Calculated distance to the site's neighbours and substitution energy for arsenic-doped crystals

Here are 19 arsenic-doped crystals with their distance to the site's neighbours and substitution energy. These values come from PBEsol calculations run in VASP 6.6.1.

| crystal | crystal structure | defect | mean distance to neighbours (Å) | substitution energy (eV) |
|---|---|---|---|---|
| Be5SO4 | R3m | As-doped, cell of 40 atoms | 2.081 | 2.64 |
| NbCoSb | half-Heusler | As-doped, cell of 24 atoms | 2.346 | -0.47 |
| HfIrRu2O8 | Immm | As-doped, cell of 24 atoms | 2.355 | 5.11 |
| NiSi3P4 | I-42m | As-doped, cell of 32 atoms | 2.361 | 1.54 |
| Au2P3 | C2/m | As-doped, cell of 30 atoms | 2.367 | 0.16 |
| PdS | P4_2/m | As-doped, cell of 32 atoms | 2.407 | 1.13 |
| Si5Ge3 | R3m | As-doped, cell of 32 atoms | 2.436 | 0.42 |
| Si7Ge | R3 | As-doped, cell of 32 atoms | 2.438 | 0.11 |
| Si2Ge | P3m1 | As-doped, cell of 24 atoms | 2.470 | 0.43 |
| AlSb | zinc blende | As-doped, cell of 32 atoms | 2.506 | -0.49 |
| SrSi2 | P4_132 | As-doped, cell of 24 atoms | 2.506 | -0.09 |
| SiSn | P3m1 | As-doped, cell of 36 atoms | 2.540 | 0.39 |
| Si5GeSn2 | Cmm2 | As-doped, cell of 32 atoms | 2.565 | 0.27 |
| Ta2O5 | Pbam | As-doped, cell of 28 atoms | 2.578 | 5.55 |
| Cd2SeS | Cm | As-doped, cell of 24 atoms | 2.582 | 2.16 |
| MgTe | Imm2 | As-doped, +0.5% biaxial strain in the (110) plane, cell of 32 atoms | 2.587 | 2.07 |
| ZrOsP | P-62m | As-doped, cell of 27 atoms | 2.599 | 1.12 |
| SrAuSi3 | I4mm | As-doped, cell of 25 atoms | 2.625 | 0.06 |
| Pd6Si2Ge | P-62m | As-doped, cell of 27 atoms | 2.646 | 0.77 |

The highest substitution energy in the table belongs to As-doped Ta2O5 (5.55 eV). The lowest belongs to As-doped AlSb (-0.49 eV). Sorting by substitution energy doesn't put the distance to the site's neighbours values in any recognisable order for this table. Averaged over the 3 crystals that contain oxygen, the substitution energy comes to 4.43 eV, compared with 0.60 eV for the remaining ones.

Note on conventions: neutral defects only, and energies relative to the pure elements as the source or sink of atoms.